# Calculated density of states near the Fermi level and Fermi velocity of crystals that contain copper

Calculations with WC in Elk give the density of states near the Fermi level and Fermi velocity of the 10 crystals that contain copper listed below. The geometries are those obtained by relaxing each crystal with PBEsol. Mean atomic masses are given by the formula of each crystal and are not results of the calculations.

```
crystal   structure  mean atomic mass (u)  DOS within 0.2 eV of the Fermi level (states/eV per atom)  mean Fermi velocity (×10⁵ m/s)
Cu3Au    Cu3Au type                    97                                                      0.280                           8.273
Al2Cu        P4/mmm                    39                                                      0.288                          10.848
Al3Cu        P4/mmm                    36                                                      0.292                          10.374
GaCuAg         P3m1                    80                                                      0.303                           9.788
AlCu      NiAs type                    45                                                      0.319                           7.309
Cu2AsBr        P3m1                    70                                                      0.327                           5.350
CuO        P4_2/mmc                    40                                                      0.559                           2.958
CuRuW2       I4/mmm                   133                                                      0.817                           3.405
TiTaCu2        Pmmm                    89                                                      0.921                           4.032
CuAgRu         P3m1                    91                                                      0.946                           3.953
```

The highest Fermi velocity belongs to Al2Cu (10.848 ×10⁵ m/s), the lowest Fermi velocity to CuO (2.958 ×10⁵ m/s). In general, the density of states near the Fermi level is lower where the Fermi velocity is higher, though not in every case.

Al3Cu and Cu3Au go against the tendency. With 10.374 ×10⁵ m/s against 8.273 ×10⁵ m/s, the Fermi velocity of Al3Cu is higher, while its density of states near the Fermi level, 0.292 states/eV per atom, is higher than that of Cu3Au, 0.280 states/eV per atom. The 3 crystals that contain aluminium have a mean Fermi velocity of 9.510 ×10⁵ m/s, the others one of 5.394 ×10⁵ m/s.